Listed here are 8 crystals of space group R3m that contain phosphorus and their elastic constant C12, formation energy, shear modulus and maximum zone-centre phonon frequency without LO shift, each value calculated by MACE with MACE-MPA-0.

| crystal | C12 (GPa) | formation energy (eV/atom) | shear modulus (GPa) | max. phonon at Γ, no LO shift (cm⁻¹) |
|---|---|---|---|---|
| CdSnP2 | 51.5 | -0.050 | 14 | 313 |
| In5AsP3N | 50.2 | -0.081 | 27 | 511 |
| CdSnAsP | 48.1 | -0.105 | 16 | 307 |
| Al7As3P4 | 63.6 | -0.561 | 40 | 437 |
| Al5AsP3N | 79.9 | -0.577 | 33 | 669 |
| Ga5AsP3N | 61.3 | -0.294 | 34 | 533 |
| Ga3In4As5P2 | 38.7 | -0.250 | 24 | 321 |
| Cu4PbP10 | 60.9 | -0.099 | 26 | 384 |

Maximum zone-centre phonon frequency without LO shift is highest for Al5AsP3N (669 cm⁻¹) and lowest for CdSnAsP (307 cm⁻¹). On the whole, maximum zone-centre phonon frequency without LO shift follows shear modulus: the higher the shear modulus, the higher the maximum zone-centre phonon frequency without LO shift, with exceptions. One exception: the shear modulus of Al7As3P4 is higher than that of Al5AsP3N, 40 GPa against 33 GPa, yet its maximum zone-centre phonon frequency without LO shift, 437 cm⁻¹, is lower than 669 cm⁻¹. The 3 crystals that contain nitrogen have a mean maximum zone-centre phonon frequency without LO shift of 571 cm⁻¹, the rest 352 cm⁻¹. Maximum zone-centre phonon frequency without LO shift decreases steadily down the group (Al5AsP3N 669 cm⁻¹, Ga5AsP3N 533 cm⁻¹, In5AsP3N 511 cm⁻¹).